# Crystals that contain lanthanum: degree of spin polarisation near the Fermi level and density of states near the Fermi level

Calculations with LAK in VASP 6.6.1 give the degree of spin polarisation near the Fermi level and density of states near the Fermi level of the 16 crystals that contain lanthanum shown in the table. All structures are those obtained by prior relaxation with PBEsol.

| crystal | degree of spin polarisation (%) | DOS within 0.2 eV of the Fermi level (states/eV per atom) |
|---|---|---|
| CaLa2CrO6 (R-3) | 100.00 | 0.5 |
| LaTiO3 (P3m1) | 100.00 | 0.4 |
| LaMg2Mn (P4/mmm) | 5.25 | 0.9 |
| LaCo5 (P6/mmm) | 75.09 | 1.2 |
| LaCrAsO (P4/nmm) | 10.27 | 0.2 |
| SrLaTiFeO6 (F-43m) | 36.20 | 0.5 |
| LaMn2Si2 (I4/mmm) | 40.99 | 0.6 |
| La2AlFeO6 (Fm-3m) | 53.69 | 0.7 |
| La2HfMnO6 (P4/mmm) | 9.01 | 0.3 |
| LaMnCoSi2 (I-4m2) | 50.09 | 0.5 |
| LaMnGa2 (P4/mmm) | 16.90 | 0.4 |
| LaMnO3 (cubic perovskite) | 99.88 | 0.1 |
| LaMnAl2 (P4/mmm) | 45.05 | 0.6 |
| LaScNiO4 (I4mm) | 19.07 | 0.1 |
| La2FeSnS6 (Fm-3m) | 64.09 | 0.4 |
| La2AlRuO6 (Fm-3m) | 99.67 | 0.3 |

The density of states near the Fermi level of these crystals shows no clear dependence on their degree of spin polarisation near the Fermi level.